# A table of density of states near the Fermi level and mean nearest-neighbour distance for crystals that contain indium

What follows is a table of 16 crystals that contain indium together with their density of states near the Fermi level and mean nearest-neighbour distance. The values are not measured but calculated, using LDA as implemented in GPAW.

| crystal | DOS within 0.2 eV of the Fermi level (states/eV per atom) | mean nearest-neighbour distance (Å) |
|---|---|---|
| ZrHfIn (Ima2) | 0.897 | 2.81 |
| Ti3Ga3In2 (P-6m2) | 0.738 | 2.74 |
| InAuBi (half-Heusler) | 0.585 | 2.91 |
| YIn (CsCl type) | 0.460 | 3.17 |
| InTe (rock salt) | 0.424 | 3.04 |
| InAg (Fd-3m) | 0.390 | 2.93 |
| InAu2Pd (P3m1) | 0.352 | 2.74 |
| HfInAg2 (Heusler) | 0.341 | 2.86 |
| LuInCu2 (Heusler) | 0.318 | 2.75 |
| In2Cu3Ag3 (Pmm2) | 0.315 | 2.69 |
| Na3InO2 (Pmmm) | 0.233 | 2.22 |
| GaInBi2 (R3m) | 0.117 | 2.75 |
| InBSb2 (P-4m2) | 0.107 | 2.43 |
| GaInBi2 (P3m1) | 0.091 | 2.75 |
| GaInBiP (Pmm2) | 0.079 | 2.53 |
| InBAsN (R3m) | 0.037 | 1.82 |

- The highest density of states near the Fermi level in the table belongs to ZrHfIn and the lowest to InBAsN, the two values being 0.897 states/eV per atom and 0.037 states/eV per atom.
- A tendency can be seen between the two properties, in that a higher density of states near the Fermi level usually comes with a larger mean nearest-neighbour distance.
- Compare Ti3Ga3In2 and HfInAg2. Although the density of states near the Fermi level of Ti3Ga3In2 is higher (0.738 states/eV per atom against 0.341 states/eV per atom), its mean nearest-neighbour distance (2.74 Å) is smaller than the 2.86 Å of HfInAg2.